**Table: densities of states near the Fermi level of crystals of space group P-3m1**

For 15 crystals of space group P-3m1, the densities of states near the Fermi level were calculated with PBE using Elk 10.4.9. The results are tabulated below. Before these runs, the structures had been relaxed using PBEsol. The mean atomic mass was added from the formula and did not come from the calculations.

```
crystal     DOS within 0.2 eV of the Fermi level (states/eV per atom)  mean atomic mass (u)
Zr2HfC3                                                         0.145                 66.16
ZrTi2C3                                                         0.150                 37.17
CoNi2Si6                                                        0.173                 38.31
Hf2TaC3                                                         0.231                 95.66
Al3Pd2                                                          0.233                 58.76
HfTa2C3                                                         0.267                 96.07
Cs2HfTiBr6                                                      0.283                 97.16
ZrNb2C3                                                         0.312                 52.18
Cd3Te2Se                                                        0.332                111.90
Hf2NbN3                                                         0.335                 81.98
HfMo3N4                                                         0.363                 65.30
Hf5MoC4                                                         0.381                103.64
HfNb2N3                                                         0.421                 67.72
NbMo3N4                                                         0.460                 54.60
Mn2CoO3                                                         0.655                 36.13
```

Across these crystals, the mean atomic mass showed no clear dependence on the density of states near the Fermi level. The mean density of states near the Fermi level was 0.202 states/eV per atom among the 3 crystals that contain zirconium and 0.345 states/eV per atom among the rest.